Crystals that contain fluorine compared by formation energy, maximum atomic spin moment and band gap on the k-point mesh

Below are formation energy, maximum atomic spin moment and band gap on the k-point mesh of 15 crystals that contain fluorine. None of the values is measured. They were computed in VASP 6.6.1 with PBE+U. Zero stands for any gap under 0.1 eV.

| crystal | structure | formation energy (eV/atom) | max. spin moment of an atom (μB) | gap on the k-point mesh (eV) |
|---|---|---|---|---|
| V3PbO4F6 | Fm-3m | -2.54 | 1.12 | 0.0 |
| RbNa2NiF5 | P4/mbm | -2.56 | 1.78 | 3.0 |
| RbK2Ni3F9 | P6_3/mmc | -2.65 | 1.83 | 5.8 |
| Cs2NiCuF6 | P4/mmm | -2.41 | 1.85 | 0.0 |
| Cs4VCuF8 | I4/mcm | -2.77 | 2.66 | 0.0 |
| Cr4Sn2O9F2 | C2/m | -1.99 | 2.75 | 0.0 |
| CsZn3CoF9 | P-6c2 | -2.60 | 2.80 | 2.7 |
| K2CdCoF6 | C2 | -2.67 | 2.80 | 2.8 |
| ScCoF5 | Cmcm | -3.37 | 2.81 | 3.3 |
| Na2CoNiF6 | C2 | -2.57 | 2.81 | 3.0 |
| Li2ZnCrF7 | Ima2 | -2.96 | 2.92 | 3.8 |
| CsKCo2F8 | P4/nmm | -2.56 | 3.23 | 2.3 |
| Na4MgFe3F12 | Im-3m | -2.87 | 3.79 | 2.4 |
| Cs4Mg3MnF12 | R-3m | -3.39 | 4.69 | 5.2 |
| CaMnF4 | I4/mcm | -3.58 | 4.69 | 4.3 |

- Sorting by maximum atomic spin moment roughly reverses the order by formation energy. The crystals with a larger maximum atomic spin moment mostly show a lower formation energy.
- CsKCo2F8 and Cs4VCuF8 form an exception. CsKCo2F8 has a larger maximum atomic spin moment (3.23 μB against 2.66 μB). Its formation energy is higher all the same (-2.56 eV/atom against -2.77 eV/atom).
- Cr4Sn2O9F2 and K2CdCoF6 match closely in maximum atomic spin moment (2.75 μB, 2.80 μB). They part clearly in formation energy (-1.99 eV/atom, -2.67 eV/atom).